This table collects our PBEsol results for the minimum optical phonon frequency, effective hole mass and effective electron mass of 11 crystals that contain gallium. We run all calculations in VASP 6.6.1.

| crystal | min. optical phonon at Γ (cm⁻¹) | hole mass (mₑ) | electron mass (mₑ) |
|---|---|---|---|
| LiGaSiO4 (C2/m) | 100.86 | 1.63 | 0.41 |
| Sc3Zn2GaO8 (R-3m) | 103.95 | 1.44 | 0.32 |
| Zn2GaPN4 (I-4) | 170.15 | 1.00 | 0.30 |
| KGaSe2 (I-42d) | 44.80 | 0.52 | 0.26 |
| CaLiGaP2 (I-4m2) | 86.62 | 0.38 | 0.27 |
| AlGa4InP6 (R3) | 68.08 | 0.27 | 0.15 |
| Ga4InP5 (R3m) | 45.47 | 0.25 | 0.13 |
| AlGa2InP4 (Amm2) | 60.32 | 0.23 | 0.24 |
| AlGa2In3P6 (C222) | 73.20 | 0.19 | 0.11 |
| AlGaIn3P5 (R3m) | 41.53 | 0.19 | 0.10 |
| AlGa2SbP2 (Imm2) | 64.72 | 0.18 | 0.16 |

The effective electron mass tends to rise with the minimum optical phonon frequency: where the minimum optical phonon frequency is higher, the effective electron mass is mostly larger too. AlGa2In3P6 and KGaSe2 go against this tendency: AlGa2In3P6 has the higher minimum optical phonon frequency (73.20 cm⁻¹ against 44.80 cm⁻¹), yet its effective electron mass is smaller, 0.11 mₑ against 0.26 mₑ. AlGaIn3P5 gives the lowest minimum optical phonon frequency we find in this table, 41.53 cm⁻¹, while Zn2GaPN4 gives the highest minimum optical phonon frequency, 170.15 cm⁻¹.

These calculations leave open whether every crystal here can be made. Some of them exist only on paper.